**Results for crystals that contain zirconium: mean nearest-neighbour distance and minimum direct gap**

For 11 crystals that contain zirconium, the table shows the mean nearest-neighbour distance and minimum direct gap. These were obtained from TM calculations in VASP.

```
crystal	structure	mean nearest-neighbour distance (Å)	minimum direct gap (eV)
MgZrTlIr	F-43m	2.8629	1.12
MgZrInIr	F-43m	2.8444	1.37
MgZrAlIr	F-43m	2.7704	1.50
Ba2ZrTiS6	Fm-3m	2.6195	0.15
MgZrN2	R-3m	2.2368	2.09
Ba2ZrTiO6	Fm-3m	2.1851	2.46
Ba2ZrTiO6	P4mm	2.1531	2.52
Sr2ZrTiO6	P4/mmm	2.1481	2.25
SrSc2ZrO6	P4/mmm	2.1421	1.39
Ca2ZrTiO6	P4/mmm	2.1211	2.15
ZrHf3O8	Amm2	2.0624	4.55
```

The mean nearest-neighbour distance is largest for MgZrTlIr, with 2.8629 Å. It is smallest for ZrHf3O8, with 2.0624 Å. The table shows an inverse link. A larger minimum direct gap mostly comes with a smaller mean nearest-neighbour distance. Ba2ZrTiO6 (Fm-3m) does not fit the pattern when set beside SrSc2ZrO6. Its minimum direct gap is larger (2.46 eV against 1.39 eV). Its mean nearest-neighbour distance is larger (2.1851 Å against 2.1421 Å). Ba2ZrTiO6 (P4mm) and Ca2ZrTiO6 also depart from the trend. With 2.52 eV, Ba2ZrTiO6 (P4mm) has a larger minimum direct gap than Ca2ZrTiO6, which has 2.15 eV. The mean nearest-neighbour distance of Ba2ZrTiO6 (P4mm) (2.1531 Å) is still larger than the mean nearest-neighbour distance of Ca2ZrTiO6 (2.1211 Å).